The table lists lattice parameter a and lattice thermal conductivity at 300 K for 10 crystals of space group R-3m that contain nitrogen. All values were calculated with PBEsol in Quantum ESPRESSO.

```
crystal  a (Å)  lattice thermal conductivity at 300 K (W/(m K))
GaInN2    3.13                                                5
MgSnN2    3.17                                               17
Ga3AlN4   2.96                                                9
Sc3AlN4   3.10                                               21
Sr2IN     3.96                                                3
ZnCN2     3.22                                                5
AlIn3N4   3.18                                                6
Li4NCl    3.61                                                3
ZnGeN2    2.95                                                6
ScGaN2    3.11                                               11
```

On the whole, lattice thermal conductivity at 300 K runs against lattice parameter a: where the lattice parameter a is larger, the lattice thermal conductivity at 300 K tends to be lower. MgSnN2 and ZnGeN2 go against this: MgSnN2 has the larger lattice parameter a of the two (3.17 Å against 2.95 Å), yet its lattice thermal conductivity at 300 K is higher, 17 W/(m K) against 6 W/(m K).